Computed band gaps for a set of crystals that contain thallium

The table lists the band gaps of 13 crystals that contain thallium, calculated with PBE in GPAW. Structural relaxation was carried out separately, with r2SCAN, before these values were calculated. No calculation is needed for the mean atomic mass, which is determined by the formula.

\begin{tabular}{lrrr}
\hline
crystal & structure & mean atomic mass (u) & band gap (eV) \\
\hline
TlHg3 & Cu3Au type & 202 & 0.0 \\
TlMo6S8 & R-3 & 69 & 0.0 \\
TlCl & CsCl type & 120 & 2.0 \\
TlBiS2 & R-3m & 119 & 0.4 \\
TlCl & rock salt & 120 & 2.4 \\
TlCu2Br3 & Cmcm & 95 & 1.8 \\
TlMo6Te8 & R-3 & 120 & 0.0 \\
TlBr & Cmcm & 142 & 2.1 \\
TlSbO3 & R-3 & 75 & 2.6 \\
SrTl2PbI6 & C2/m & 146 & 2.4 \\
SrTlI3 & Cmcm & 135 & 3.3 \\
TlI & Cmcm & 166 & 2.1 \\
TlPbI3 & Cmcm & 158 & 2.1 \\
\hline
\end{tabular}

The band gap and the mean atomic mass do not appear to be related in any consistent way here.